## Crystals that contain selenium compared by volume per atom, band gap and formation energy

For 14 crystals that contain selenium, the volume per atom, band gap and formation energy listed here come from calculations with PBEsol, carried out in the unnamed plane-wave code. The mean atomic mass shown alongside follows from the formula alone and is not a calculated result.

| crystal | structure | volume per atom (Å³) | band gap (eV) | mean atomic mass (u) | formation energy (eV/atom) |
|---|---|---|---|---|---|
| Sn4TeSe2S5 | Cm | 25.2 | 0.00 | 76.72 | -0.3592 |
| BeCd4Te4Se | R3m | 30.5 | 0.54 | 104.80 | -0.3584 |
| Na2H6SeSO10 | P1 | 11.2 | 4.04 | 16.15 | -1.2887 |
| Ge3SeS2 | Immm | 19.8 | 0.00 | 60.16 | -0.2634 |
| Zn2Cd4Te3Se3 | Cm | 28.9 | 0.23 | 100.01 | -0.4690 |
| In2CuAgTe2Se2 | C2 | 28.4 | 0.00 | 101.77 | -0.2872 |
| HfNb3Se5O3 | Pmm2 | 19.4 | 0.00 | 75.01 | -1.4507 |
| Na2SeO4 | Fddd | 14.0 | 3.54 | 26.99 | -1.4069 |
| NaCuSe | P4/nmm | 18.4 | 0.00 | 55.17 | -0.5840 |
| GaTlSe2 | I4/mcm | 25.3 | 0.25 | 108.01 | -0.5349 |
| Zn2Cd6Se5S3 | R3m | 20.3 | 0.00 | 81.02 | -0.4778 |
| La4Se3S | Pm-3m | 26.6 | 0.00 | 103.08 | -2.0734 |
| Ag2Bi2SeS3 | R-3m | 21.9 | 0.25 | 101.11 | -0.2597 |
| Cu3AsSe3S | R3m | 20.2 | 0.00 | 66.82 | -0.1483 |

As a rule, crystals with a higher mean atomic mass here also have a larger volume per atom, though the pattern is not without exceptions. The comparison between GaTlSe2 and Zn2Cd4Te3Se3 breaks the pattern. The mean atomic mass is 108.01 u for GaTlSe2 and 100.01 u for Zn2Cd4Te3Se3, but the volume per atom of GaTlSe2, 25.3 Å³, is smaller than the 28.9 Å³ found for Zn2Cd4Te3Se3.

It is worth keeping in mind that such calculations do not reveal whether every one of these crystals can be synthesised. Some are known only as theoretical structures.